**Crystals of space group Im-3m that contain nickel and their formation energy, net spin moment per atom and lattice parameter a**

Below are 14 crystals of space group Im-3m that contain nickel. We calculated their formation energy, net spin moment per atom and lattice parameter a with PBE+U, using VASP 6.6.1. No calculation is needed for the mean atomic mass. The formula gives it.

```
crystal      formation energy (eV/atom)  net moment per atom (μB)  a (Å)  mean atomic mass (u)
Gd3Ga2Ni6                         -0.50                     2.017  8.954                  87.6
Gd3Mg2Ni6                         -0.30                     2.000  9.111                  79.3
Eu3Ni6Si2                         -0.32                     1.979  8.981                  78.6
Li2Eu3Ni6                          0.00                     1.949  9.020                  74.7
Gd3Ni6Ge2                         -0.52                     1.935  8.897                  88.1
Eu3Ni6Au2                         -0.17                     1.894  9.210                 109.3
Gd6Cd4Ni13                        -0.29                     1.864  9.237                  93.7
Ni3NF12                           -1.32                     0.312  7.589                  26.1
Ni3PF12                           -2.38                     0.312  7.627                  27.2
Ni3AsF12                          -2.19                     0.312  7.727                  29.9
Ni3SbF12                          -2.27                     0.312  7.856                  32.9
Ni3BiF12                          -2.07                     0.312  7.992                  38.3
Gd4Ga6NiSi6                       -0.39                     0.000  8.536                  75.0
Eu4Ga12Ni                         -0.37                     0.000  8.860                  88.4
```

The lattice parameter a is largest for Gd6Cd4Ni13 (9.237 Å) and smallest for Ni3NF12 (7.589 Å). As a rule, a higher formation energy comes with a larger lattice parameter a. There may be exceptions. The trend is not strict. For Ni3NF12 the formation energy is -1.32 eV/atom, for Ni3SbF12 it is -2.27 eV/atom. So Ni3NF12 has the higher formation energy. But the lattice parameter a of Ni3NF12 (7.589 Å) is smaller than that of Ni3SbF12 (7.856 Å).